**Table of ionisation energy and band gap for sheets that contain iodine**

For 10 sheets that contain iodine we give the ionisation energy and band gap. All values were computed with HSE06@PBE using GPAW. Before these calculations, the structures were relaxed with PBE+D3(BJ).

| crystal | form | ionisation energy (eV) | band gap (eV) |
|---|---|---|---|
| CdI2 | turned 180°, I over a deeper I | 6.8 | 3.15 |
| NbI2O | 2 layers | 5.5 | 1.61 |
| BiSbSe2I2 | 2 layers | 6.5 | 2.03 |
| SrPbI2Br2 | 2 layers | 7.1 | 3.54 |
| LaIO | single layer | 7.2 | 5.34 |
| LiIO4 | single layer | 9.8 | 4.67 |
| InAgI4 | single layer | 6.3 | 1.63 |
| Li4I2O | 2 layers | 6.7 | 5.53 |
| SI2O6 | single layer | 8.3 | 3.35 |
| PbI2 | 3 layers | 6.6 | 2.96 |

The band gap ranges from 1.61 eV for NbI2O to 5.53 eV for Li4I2O. On the whole, the band gap is larger where the ionisation energy is higher. The tendency does not hold for SI2O6 and Li4I2O. Although SI2O6 has the higher ionisation energy of the two (8.3 eV, 6.7 eV), its band gap of 3.35 eV is smaller than the 5.53 eV of Li4I2O. Li4I2O (6.7 eV) and PbI2 (6.6 eV) are close in ionisation energy. Their band gaps, 5.53 eV and 2.96 eV, are not. Crystals that contain oxygen (5 of them) have an average band gap of 4.10 eV, and the others one of 2.66 eV.